This page gives calculated density of states at the Fermi level and lattice parameter c for 7 crystals of space group P2/m. The calculations were done in the unnamed plane-wave code at the PBEsol level. Unlike the other columns, the mean atomic mass needs no calculation beyond the formula.

| crystal | DOS at the Fermi level (states/eV per atom) | mean atomic mass (u) | c (Å) |
|---|---|---|---|
| CsYGa4H4 | 0.09 | 50.5 | 7.713 |
| CsSrGa4H4 | 0.14 | 50.3 | 7.573 |
| Cd4Te2SeS | 0.27 | 102.0 | 7.140 |
| CuAuPd | 0.33 | 122.3 | 6.617 |
| In4Sb3I3 | 0.33 | 120.5 | 9.804 |
| CsEuGa4H4 | 0.40 | 56.8 | 7.682 |
| Ta5Nb | 1.26 | 166.3 | 8.047 |

In terms of density of states at the Fermi level, CsYGa4H4 sits at the low end with 0.09 states/eV per atom and Ta5Nb at the high end with 1.26 states/eV per atom. On the whole, the density of states at the Fermi level and the mean atomic mass go up together: a higher density of states at the Fermi level tends to come with a higher mean atomic mass. CsEuGa4H4 and CuAuPd go the other way. Although the density of states at the Fermi level of CsEuGa4H4 (0.40 states/eV per atom) is higher than that of CuAuPd (0.33 states/eV per atom), the mean atomic mass of CsEuGa4H4 (56.8 u) is lower than that of CuAuPd (122.3 u). If we split the table, the 3 crystals that contain gallium average 0.21 states/eV per atom in density of states at the Fermi level, and the remaining ones 0.55 states/eV per atom. Whether all of these crystals can be made is not something these calculations show, and a few of them exist only on paper.